This page collects the calculated Debye temperature, maximum zone-centre phonon frequency without LO shift, refractive index and Poisson's ratio of 6 crystals of two elements, obtained with PBEsol in VASP.

| crystal | elastic Debye temperature (K) | max. phonon at Γ, no LO shift (cm⁻¹) | long-wavelength refractive index | Poisson's ratio |
|---|---|---|---|---|
| SiO2 (P1) | 416.55 | 1181 | 1.43 | 0.328 |
| CsBr (rock salt) | 113.20 | 72 | 1.63 | 0.303 |
| CaS (rock salt) | 462.78 | 230 | 2.28 | 0.223 |
| TlCl (Cmcm) | 109.02 | 111 | 2.31 | 0.353 |
| BeTe (zinc blende) | 330.67 | 472 | 2.75 | 0.225 |
| BP (zinc blende) | 1065.92 | 810 | 3.06 | 0.135 |

Of all entries, SiO2 has the highest maximum zone-centre phonon frequency without LO shift (1181 cm⁻¹) and CsBr the lowest maximum zone-centre phonon frequency without LO shift (72 cm⁻¹). Crystals with a higher Debye temperature mostly have a higher maximum zone-centre phonon frequency without LO shift as well. Compare CsBr and TlCl: the Debye temperature of CsBr is higher (113.20 K against 109.02 K), but its maximum zone-centre phonon frequency without LO shift is lower (72 cm⁻¹ against 111 cm⁻¹).